# Table of maximum atomic spin moment, maximum shift of a host atom and defect formation energy for point defects in crystals that contain gallium

For 6 point defects in crystals that contain gallium I calculated the maximum atomic spin moment, maximum shift of a host atom and defect formation energy with PBEsol, running the calculations in VASP 6.6.1. The results are in the table that follows.

```
crystal     crystal structure                                             defect  max. spin moment of an atom (μB)  max. shift of a host atom (Å)  defect formation energy (eV)
MgGa2O4                  Imma         Ga vacancy (4-fold site), cell of 27 atoms                             0.528                            0.2                           9.9
AlGa4InN6                  Cm                   N interstitial, cell of 37 atoms                             0.397                            0.7                           3.7
Ga2InN3                  P3m1                   N interstitial, cell of 25 atoms                             0.340                            0.8                           3.8
GaIn3Cu4O8              P-3m1         In vacancy (site 2 of 2), cell of 47 atoms                             0.231                            0.2                           6.1
GaAlN2                   R-3m                   N interstitial, cell of 33 atoms                             0.162                            0.6                           3.9
GaMo4Se8                F-43m  Mo-on-Se antisite (4-fold site), cell of 26 atoms                             0.001                            0.4                           4.0
```

As a tendency, the defect formation energy falls as the maximum shift of a host atom rises in this table. The tendency does not hold for the N interstitial in Ga2InN3 and the N interstitial in AlGa4InN6. The maximum shift of a host atom of the N interstitial in Ga2InN3 is 0.8 Å and that of the N interstitial in AlGa4InN6 is 0.7 Å, but the defect formation energy of the N interstitial in Ga2InN3, 3.8 eV, is higher than the 3.7 eV of the N interstitial in AlGa4InN6. If I take the 3 crystals that contain nitrogen, their maximum shifts of a host atom average 0.7 Å. For the rest of the table the average is 0.3 Å.